Effective electron mass, effective hole mass and band gap of crystals that contain selenium

For 8 crystals that contain selenium we calculated the effective electron mass, effective hole mass and band gap with PBEsol, using GPAW 26.7.0. The results are collected in the table below. All calculations were carried out on structures relaxed beforehand with r2SCAN. Unlike the other columns, the mean atomic mass is obtained from the formula rather than from the calculations.

| crystal | structure | electron mass (mₑ) | hole mass (mₑ) | mean atomic mass (u) | band gap (eV) |
|---|---|---|---|---|---|
| Ca3SeS2 | P-6m2 | 0.6 | 0.68 | 44 | 1.847 |
| BaHgGeSe4 | Ama2 | 0.5 | 0.74 | 104 | 1.274 |
| MnBe3Se4 | P-43m | 0.9 | 0.70 | 50 | 1.367 |
| Zn4TeSeS2 | Pm | 0.1 | 0.27 | 67 | 0.635 |
| BePb2SeS2 | P3m1 | 0.5 | 0.58 | 94 | 0.550 |
| VCu3SeS3 | R3m | 1.6 | 0.67 | 52 | 0.910 |
| BeCd2Se3 | P3m1 | 0.1 | 0.26 | 78 | 0.791 |
| Mg3ZnSe4 | P-43m | 0.2 | 0.40 | 57 | 2.008 |

In general, the effective electron mass tends to be larger where the effective hole mass is larger. The comparison of BaHgGeSe4 with VCu3SeS3 runs counter to this trend. Although BaHgGeSe4 has the larger effective hole mass of the two (0.74 mₑ against 0.67 mₑ), its effective electron mass is smaller (0.5 mₑ against 1.6 mₑ). It is well established that PBEsol tends to underestimate band gaps relative to measurement.